Below are 10 point defects in crystals that contain sulfur with their distance to the site's neighbours, maximum gap near the Fermi level and change in volume per atom. We computed them with PBE+D3(BJ), using VASP 6.6.1.

| crystal | crystal structure | defect | mean distance to neighbours (Å) | max. gap near the Fermi level (eV) | change in volume (%) |
|---|---|---|---|---|---|
| GaInS2 | P-3m1 | 25% Zn, +0.75% biaxial strain in the (0001) plane | 2.349 | 0.337 | -1.54 |
| Hf2TiS6 | C2/m | Bi-doped, cell of 36 atoms | 2.738 | 0.524 | 2.37 |
| WMo3Se4S4 | P3m1 | 8.33% P | 2.414 | 0.230 | -1.01 |
| In2SeS | P-6m2 | 25% Zn | 2.416 | 0.459 | -5.54 |
| Sb2S3 | Pnma | Sn-doped, cell of 40 atoms | 2.631 | 0.909 | -0.56 |
| Ga3InS4 | P3m1 | As-doped, cell of 32 atoms | 2.645 | 0.904 | 0.69 |
| Mo4Se7S | P3m1 | P-doped, cell of 36 atoms | 2.412 | 0.249 | -1.22 |
| WMoSe2S2 | P3m1 | I-doped, +1.5% biaxial strain in the (0001) plane, cell of 24 atoms | 2.764 | 0.547 | 1.69 |
| W4SeS7 | P3m1 | Cl-doped, cell of 48 atoms | 2.526 | 0.291 | 0.02 |
| W2Mo2Se3S5 | P3m1 | As-doped, cell of 36 atoms | 2.537 | 0.492 | -0.60 |

The largest maximum gap near the Fermi level is found for Sn-doped Sb2S3 (0.909 eV), the smallest maximum gap near the Fermi level for WMo3Se4S4 with 8.33% P (0.230 eV). Crystals with a larger distance to the site's neighbours mostly have a larger maximum gap near the Fermi level as well. Bi-doped Hf2TiS6 is an exception. Its distance to the site's neighbours is larger than that of Sn-doped Sb2S3 (2.738 Å against 2.631 Å), but its maximum gap near the Fermi level is smaller (0.524 eV against 0.909 eV). Of the crystals, 6 contain selenium. Their mean maximum gap near the Fermi level is 0.378 eV, against 0.668 eV for the others.